Below are 7 single layers with their electron affinity, minimum direct gap and ionisation energy, each calculated with r2SCAN+D3(BJ) using GPAW. A separate method, PBE+D3(BJ), supplies the relaxed crystal structures used here.

| crystal | electron affinity (eV) | minimum direct gap (eV) | ionisation energy (eV) |
|---|---|---|---|
| Bi2Se3 | 4.935 | 1.54 | 6.2 |
| In2S3 | 5.831 | 1.58 | 7.2 |
| InTe | 3.763 | 2.07 | 5.7 |
| CdI2 | 3.717 | 3.12 | 6.6 |
| CdCl2 | 3.787 | 4.60 | 8.4 |
| MgI2 | 2.383 | 4.79 | 6.7 |
| ZnCl2 | 3.126 | 5.00 | 8.1 |

The table places ZnCl2 at the top in minimum direct gap with 5.00 eV and Bi2Se3 at the bottom with 1.54 eV. The table shows a tendency for the electron affinity to be smaller when the minimum direct gap is larger. Compared with Bi2Se3, In2S3 has a larger minimum direct gap (1.58 eV against 1.54 eV) and still an electron affinity that is larger (5.831 eV against 4.935 eV).